## Table of effective hole mass, band gap and effective electron mass for crystals of three elements

The effective hole mass, band gap and effective electron mass in this table belong to 10 crystals of three elements and result from calculations with LDA in ABINIT. You start from structures that were already relaxed with PBE. The column with the mean atomic mass follows from the formula and does not depend on the calculations.

```
crystal,structure,hole mass (mₑ),mean atomic mass (u),band gap (eV),electron mass (mₑ)
Si5SnC6,P31m,0.66,28,2.381,0.39
WSO6,R-3,2.78,39,1.897,1.03
TiSiO4,Cmmm,1.86,23,0.997,0.82
NaBiO2,R-3m,2.49,66,0.928,0.34
RbBiO2,R-3m,1.85,82,0.780,0.33
Sc3InN4,Cmmm,0.42,38,0.699,0.29
MgTlH3,cubic perovskite,0.38,46,0.691,0.24
CaZn2N2,P-3m1,0.24,40,0.634,0.10
SrZn2N2,P-3m1,0.18,49,0.429,0.07
GaBP2,R3m,0.26,36,0.394,0.32
```

The effective electron mass ranges from 0.07 mₑ for SrZn2N2 up to 1.03 mₑ for WSO6. You can see a tendency for the effective electron mass to be larger where the effective hole mass is larger. The tendency breaks for NaBiO2 and Si5SnC6. With 2.49 mₑ against 0.66 mₑ, the effective hole mass of NaBiO2 is larger, yet its effective electron mass (0.34 mₑ) is smaller than that of Si5SnC6 (0.39 mₑ). Split the table into the 4 crystals that contain oxygen and the rest. The mean effective electron mass is 0.63 mₑ in the first group and 0.23 mₑ in the second. TiSiO4 and RbBiO2 have nearly the same effective hole mass (1.86 mₑ and 1.85 mₑ) but clearly different effective electron masses: 0.82 mₑ and 0.33 mₑ.